For this report I calculated the minimum optical phonon frequency, maximum zone-centre phonon frequency without LO shift and density of 6 crystals that contain tin with MACE-MPA-0+D3(BJ), using MACE 0.3.16, and the results are collected in the table. I added the mean atomic mass for comparison. It is taken from the formula and is not an output of the calculations.

```
crystal            min. optical phonon at Γ (cm⁻¹)  max. phonon at Γ, no LO shift (cm⁻¹)  density (g/cm³)  mean atomic mass (u)
ZrSi2SnO8 (P3m1)                           -216.01                                  1097              2.4                 32.84
Ca2TiSnO6 (P4mm)                            -32.21                                   816              4.5                 34.27
GeSnO4 (P-42_1m)                            118.32                                   772              6.5                 42.56
Zn2CdSnO4 (Imm2)                           -108.15                                   526              5.8                 53.23
Hf2TiSnO8 (I-42m)                            75.04                                   727              8.3                 54.30
GeSnSe4 (P-42_1m)                           -60.12                                   187              5.6                 84.54
```

There is a rough trend in the table. The crystals with a higher density usually also have a higher minimum optical phonon frequency. I noticed at least one case that does not fit. With 5.8 g/cm³, the density of Zn2CdSnO4 is higher than the 4.5 g/cm³ of Ca2TiSnO6, but the minimum optical phonon frequency of Zn2CdSnO4 is lower, at -108.15 cm⁻¹ against -32.21 cm⁻¹. Where the table gives a negative phonon frequency, the frequency is really imaginary. I take this to mean that the structure is not stable in this form. These results do not show that each crystal can be made. Some of them exist only on paper.